## Mean nearest-neighbour distance and band gap computed for a set of sheets that contain bromine

Using PBE in Quantum ESPRESSO, we computed the mean nearest-neighbour distance and band gap of 14 sheets that contain bromine. The table summarizes these results.

| crystal | mean nearest-neighbour distance (Å) | band gap (eV) |
|---|---|---|
| WBrN | 2.256 | 0.00 |
| CoSBr | 2.293 | 0.00 |
| GeSn3Br2N2 | 2.307 | 0.78 |
| CrCoS2Br2 | 2.342 | 0.15 |
| CrSBr | 2.432 | 0.44 |
| Cu2Te4BrCl | 2.466 | 0.85 |
| CuTe2Br | 2.520 | 0.86 |
| WPBr | 2.522 | 0.33 |
| CuBr | 2.532 | 1.55 |
| TaInPBr | 2.573 | 0.00 |
| As2I3Br2Cl | 2.682 | 2.41 |
| Sb2I3Br2Cl | 2.854 | 2.38 |
| Bi2I3Br2Cl | 2.924 | 2.72 |
| BiSbI5Br | 2.995 | 2.33 |

A larger mean nearest-neighbour distance usually goes with a larger band gap in this set. The trend does not hold for TaInPBr and GeSn3Br2N2. TaInPBr has a mean nearest-neighbour distance of 2.573 Å, which is larger than the 2.307 Å of GeSn3Br2N2. Its band gap of 0.00 eV is still smaller than the 0.78 eV of GeSn3Br2N2. The mean nearest-neighbour distance spans from 2.256 Å for WBrN to 2.995 Å for BiSbI5Br.